**Table of crystals of space group P-3m1 that contain tin with their maximum zone-centre phonon frequency without LO shift, lattice parameter a and minimum optical phonon frequency**

Each row of the table belongs to one of 7 crystals of space group P-3m1 that contain tin and shows its maximum zone-centre phonon frequency without LO shift, lattice parameter a and minimum optical phonon frequency, as CP2K 2026.2 calculates them with PBE.

```
crystal   max. phonon at Γ, no LO shift (cm⁻¹)  a (Å)  min. optical phonon at Γ (cm⁻¹)
AuSn2Sb                                 115.01   4.45                            51.92
InAuSn2                                 123.00   4.57                            50.85
SnPb2Se3                                148.58   4.37                           -26.74
ZnSn2Se3                                156.33   4.14                          -129.23
AuPdSn2                                 164.80   4.27                            67.32
ZnSn2S3                                 240.45   3.98                          -152.69
SiSn                                    366.03   4.23                            52.51
```

Crystals with a higher maximum zone-centre phonon frequency without LO shift mostly have a smaller lattice parameter a. The tendency does not hold for InAuSn2 and AuSn2Sb. Although InAuSn2 has a higher maximum zone-centre phonon frequency without LO shift (123.00 cm⁻¹ against 115.01 cm⁻¹), its lattice parameter a is larger than that of AuSn2Sb (4.57 Å against 4.45 Å). The smallest lattice parameter a belongs to ZnSn2S3 (3.98 Å), the largest lattice parameter a to InAuSn2 (4.57 Å).

The table lists imaginary frequencies as negative numbers. Any such value shows that the structure, as given, is not stable.